## Crystals of space group Pmn2_1: calculated density of states near the Fermi level, mean nearest-neighbour distance and density

The density of states near the Fermi level, mean nearest-neighbour distance and density shown here for 9 crystals of space group Pmn2_1 were obtained by calculation, with LDA as the method and VASP as the program. The mean atomic mass comes straight from the formula and is not an outcome of the calculations.

```
crystal   DOS within 0.2 eV of the Fermi level (states/eV per atom)  mean atomic mass (u)  mean nearest-neighbour distance (Å)  density (g/cm³)
CrCS                                                          0.635                 32.02                               1.7904              5.0
NiPdSiGe                                                      0.260                 66.46                               2.3602              8.1
HfVSi2                                                        0.641                 71.40                               2.4668              8.2
GaCuSe2                                                       0.045                 72.80                               2.3457              5.7
NiIrSi2                                                       0.165                 76.77                               2.3347              9.8
NiPtSi2                                                       0.266                 77.49                               2.3323              9.7
Pd2SiGe                                                       0.234                 78.39                               2.4478              8.7
InNi2Sb                                                       0.358                 88.49                               2.5361              9.4
NiPtSiGe                                                      0.262                 88.62                               2.3821             10.6
```

There is a tendency here: where the density is higher, the mean atomic mass is mostly higher as well. The tendency does not always hold. For NiIrSi2 the density is 9.8 g/cm³, for Pd2SiGe it is 8.7 g/cm³. The mean atomic mass of NiIrSi2 is 76.77 u, which is lower than the 78.39 u of Pd2SiGe. One might expect Pd2SiGe to be denser than NiIrSi2, given its heavier atoms. They occupy more space, however (14.9 Å³ per atom compared with 13.0 Å³), and because density is mean atomic mass over volume per atom, that is enough to make Pd2SiGe the less dense crystal.